# Table of defect formation energy and maximum shift of a host atom: point defects in crystals that contain iridium

The table gives defect formation energy and maximum shift of a host atom for 19 point defects in crystals that contain iridium, calculated with PET-OMat-S in UPET.

| crystal | crystal structure | defect | defect formation energy (eV) | max. shift of a host atom (Å) |
|---|---|---|---|---|
| YIr2Si2 | P4/nmm | Si vacancy (5-fold site), cell of 29 atoms | 3.65 | 0.12 |
| TaCo4Ir | F-43m | Ir vacancy, cell of 23 atoms | 2.88 | 0.04 |
| NiPtIr2Si4 | Pm | Pt vacancy, cell of 31 atoms | 2.63 | 0.22 |
| Al6CoIr5 | Cmmm | Al vacancy (next to 6 Al, 1 Co and 7 Ir), cell of 35 atoms | 2.21 | 0.07 |
| Ir | fcc | Ir vacancy, cell of 26 atoms | 2.01 | 0.03 |
| CuIr | WC type | Ir vacancy, cell of 35 atoms | 1.98 | 0.06 |
| PtIr7 | Cmmm | Pt vacancy, cell of 31 atoms | 1.65 | 0.07 |
| Zn11Ir2 | I-43m | Zn-on-Ir antisite, cell of 26 atoms | 1.45 | 0.12 |
| MnIrSb | half-Heusler | Ir-on-Mn antisite, cell of 24 atoms | 1.02 | 0.04 |
| Al3NiPtIr | P4mm | Ni-on-Al antisite (next to 5 Al, 4 Ni and 4 Pt), cell of 24 atoms | 0.95 | 0.08 |
| Pt7Ir | Cmmm | Pt vacancy (site 2 of 3), cell of 31 atoms | 0.73 | 0.09 |
| NiIrSi2 | Pmn2_1 | H interstitial, cell of 33 atoms | 0.62 | 0.17 |
| Ni2PtIrSi4 | Pm | Ni interstitial, cell of 33 atoms | 0.38 | 0.23 |
| Ni3IrSi4 | Pm | Ir-on-Ni antisite (site 2 of 3), cell of 32 atoms | -0.43 | 0.07 |
| Ni3IrSi2Ge2 | I4mm | Si-on-Ge antisite (6-fold site), cell of 32 atoms | -0.57 | 0.10 |
| Al2CoIr | P4/mmm | Ir-on-Co antisite, cell of 32 atoms | -0.63 | 0.05 |
| TiIr2RuO8 | Pmmm | Ru-on-Ir antisite (site 1 of 2), cell of 24 atoms | -0.81 | 0.01 |
| Al4CuIr | I422 | Ir-on-Cu antisite, cell of 24 atoms | -0.88 | 0.12 |
| Mg2GaIr4Sb | R-3m | Mg-on-Sb antisite, cell of 32 atoms | -1.55 | 0.06 |

No clear pattern links the maximum shift of a host atom to the defect formation energy among these crystals. The defect formation energy ranges from -1.55 eV for the Mg-on-Sb antisite in Mg2GaIr4Sb to 3.65 eV for the Si vacancy in YIr2Si2.